We calculated the lattice parameter c and net spin moment per atom outside the frozen 4f shells of 9 crystals of space group P-6 that contain arsenic with PBE in VASP 6.6.1. The table reports the results. The mean atomic mass in the table comes from the chemical formula, not from the calculations.

<table>
<tr><th>crystal</th><th>mean atomic mass (u)</th><th>c (Å)</th><th>net moment per atom, without frozen 4f (μB)</th></tr>
<tr><td>Er2Ni12As7</td><td>74</td><td>3.820</td><td>0.00</td></tr>
<tr><td>Dy2Ni12As7</td><td>74</td><td>3.835</td><td>0.00</td></tr>
<tr><td>PrNdNi12As7</td><td>72</td><td>3.902</td><td>0.00</td></tr>
<tr><td>Tm2Ni12As7</td><td>75</td><td>3.813</td><td>0.00</td></tr>
<tr><td>Pr2Ni12As7</td><td>72</td><td>3.909</td><td>0.00</td></tr>
<tr><td>Nd2Fe12As4P3</td><td>64</td><td>3.728</td><td>0.12</td></tr>
<tr><td>Dy2Fe3Ni9As7</td><td>74</td><td>3.815</td><td>0.13</td></tr>
<tr><td>Tm2Mn3Rh9As7</td><td>93</td><td>3.850</td><td>0.49</td></tr>
<tr><td>Dy5Mn9As7</td><td>87</td><td>3.921</td><td>0.97</td></tr>
</table>

Of all crystals in the table, Dy5Mn9As7 has the largest lattice parameter c, at 3.921 Å. The smallest lattice parameter c belongs to Nd2Fe12As4P3, at 3.728 Å. The mean atomic mass and the lattice parameter c show no clear relation in this table.